We ran r2SCAN calculations in the unnamed plane-wave code for 6 films that contain fluorine, and the table shows the resulting ionisation energy and electron affinity. The structures used here were relaxed beforehand with PBE.

\begin{tabular}{lrrrr}
\hline
crystal & crystal structure & film & ionisation energy (eV) & electron affinity (eV) \\
\hline
Na2FeCoF6(110) & C2/m & 8.9 Å & 4.0 & 3.77 \\
K2MgMnF6(110) & C2/m & 12.4 Å & 4.0 & 0.88 \\
PdPtF6(11-20) & R-3 & 7.9 Å & 8.0 & 7.95 \\
CoF3(10-10) & R-3c & 7.4 Å & 8.7 & 7.69 \\
Au4N3F3(100) & C2 & 9.0 Å & 6.2 & 5.82 \\
Cs3CoF6(110) & Fm-3m & 6.8 Å & 5.2 & 3.90 \\
\hline
\end{tabular}

There is a general trend in the table for the electron affinity to be larger where the ionisation energy is higher. One exception is CoF3(10-10). Its ionisation energy is higher than that of PdPtF6(11-20) (8.7 eV against 8.0 eV), yet its electron affinity is smaller (7.69 eV against 7.95 eV).